Table of formation energies for crystals that contain ruthenium

Calculations with PBEsol, carried out in VASP, gave the formation energies of 13 crystals that contain ruthenium shown in the table. The mean atomic mass was not calculated but followed directly from the formula of each crystal.

\begin{tabular}{lrrr}
\hline
crystal & structure & formation energy (eV/atom) & mean atomic mass (u) \\
\hline
Al12CuRu & Amm2 & -0.13 & 35 \\
CaRuO3 & cubic perovskite & -1.79 & 38 \\
Co3PdRuSi10 & Imm2 & -0.48 & 44 \\
NiRu3Si8 & Pmmm & -0.41 & 49 \\
NbCrRu4N6 & P-3m1 & 0.09 & 53 \\
CoNi2RuGe4 & Pm & -0.33 & 71 \\
PdRuSi & Amm2 & -0.47 & 79 \\
Pd5Ru2Si2Ge2 & P3m1 & -0.36 & 85 \\
NiRu2 & P4/nmm & 0.12 & 87 \\
Ni2PtRuGe4 & Pm & -0.38 & 88 \\
Ti2RuOs & Heusler & -0.74 & 97 \\
PtRuSiGe & P4mm & -0.39 & 99 \\
TaRu & P4/mmm & -0.28 & 141 \\
\hline
\end{tabular}

A comparison of the mean atomic mass with the formation energy revealed no systematic connection for these crystals. The formation energy was highest for NiRu2 (0.12 eV/atom) and lowest for CaRuO3 (-1.79 eV/atom).